# Crystals of two elements compared by volumes per atom

With PBE in VASP 6.6.1, we calculate the volumes per atom of 16 crystals of two elements and list them below. The formula fixes the mean atomic mass, so no calculation enters it.

<table>
<tr><th>crystal</th><th>mean atomic mass (u)</th><th>volume per atom (Å³)</th></tr>
<tr><td>Sr4Ir (Im-3m)</td><td>108.54</td><td>40.79</td></tr>
<tr><td>Sn3Te (Pm-3n)</td><td>120.93</td><td>29.36</td></tr>
<tr><td>Si2Ge3 (Fd-3m)</td><td>54.81</td><td>28.12</td></tr>
<tr><td>Ag7Sn5 (P1)</td><td>112.39</td><td>22.06</td></tr>
<tr><td>Ta4Mo (Im-3m)</td><td>163.95</td><td>21.83</td></tr>
<tr><td>CdS (NiAs type)</td><td>72.23</td><td>21.19</td></tr>
<tr><td>Mg2S (P-3m1)</td><td>26.89</td><td>20.94</td></tr>
<tr><td>WBi (CsCl type)</td><td>196.41</td><td>20.37</td></tr>
<tr><td>MoGe (P6/mmm)</td><td>84.29</td><td>17.78</td></tr>
<tr><td>Al2Pt (R-3m)</td><td>83.01</td><td>17.49</td></tr>
<tr><td>LiTi3 (I4/mmm)</td><td>37.64</td><td>16.55</td></tr>
<tr><td>SnH3 (R-3c)</td><td>30.43</td><td>15.54</td></tr>
<tr><td>PbO2 (C2/m)</td><td>79.73</td><td>14.95</td></tr>
<tr><td>Al2H (P4/mmm)</td><td>18.32</td><td>14.21</td></tr>
<tr><td>Si3C (P6/mmm)</td><td>24.07</td><td>12.59</td></tr>
<tr><td>MnH2 (cubic Laves)</td><td>18.98</td><td>5.65</td></tr>
</table>

Where the volume per atom is larger, the mean atomic mass tends to be higher too. Si2Ge3 and WBi break the tendency. The volume per atom is larger for Si2Ge3 (28.12 Å³, against 20.37 Å³), while the mean atomic mass is lower for Si2Ge3 (54.81 u, against 196.41 u). If we take the 3 crystals that contain hydrogen, their volume per atom averages 11.80 Å³. The rest average 21.85 Å³. Of all entries, Sr4Ir shows the largest volume per atom (40.79 Å³), while MnH2 shows the smallest volume per atom (5.65 Å³).